Point defects in crystals that contain arsenic and their calculated maximum shift of a host atom and outward shift of the neighbours

Calculated values of the maximum shift of a host atom and outward shift of the neighbours are reported for 9 point defects in crystals that contain arsenic. All calculations were performed with GPAW at the PBE level.

\begin{tabular}{lrrrr}
\hline
crystal & crystal structure & defect & max. shift of a host atom (Å) & mean outward shift of neighbours (Å) \\
\hline
Al2AsP & P-4m2 & Al-on-As antisite, cell of 32 atoms & 0.170 & 0.09 \\
NbAs2 & C2/m & As-on-Nb antisite, cell of 36 atoms & 0.175 & 0.08 \\
Ga5SbAs4 & Cm & Ga-on-As antisite (site 2 of 4), cell of 30 atoms & 0.069 & -0.03 \\
Al3B3AsP5 & Pmm2 & P-on-Al antisite (next to 4 P), cell of 24 atoms & 0.046 & 0.03 \\
Ge3As4 & P-43m & Ge-on-As antisite, cell of 28 atoms & 0.050 & -0.04 \\
Al2Ga2SbAs3 & R3m & As vacancy (site 3 of 3), cell of 31 atoms & 0.580 & -0.18 \\
Ga3AlAs4 & P3m1 & Al-on-As antisite (site 4 of 4), cell of 32 atoms & 0.069 & 0.03 \\
AlGa5As6 & P3m1 & Al-on-As antisite (site 2 of 6), cell of 36 atoms & 0.056 & 0.02 \\
Ga2InAs3 & P3m1 & As-on-Ga antisite (site 2 of 2), cell of 24 atoms & 0.099 & 0.07 \\
\hline
\end{tabular}

A clear connection between maximum shift of a host atom and outward shift of the neighbours cannot be established from these data. The largest maximum shift of a host atom is found for the As vacancy in Al2Ga2SbAs3 (0.580 Å), the smallest for the P-on-Al antisite in Al3B3AsP5 (0.046 Å).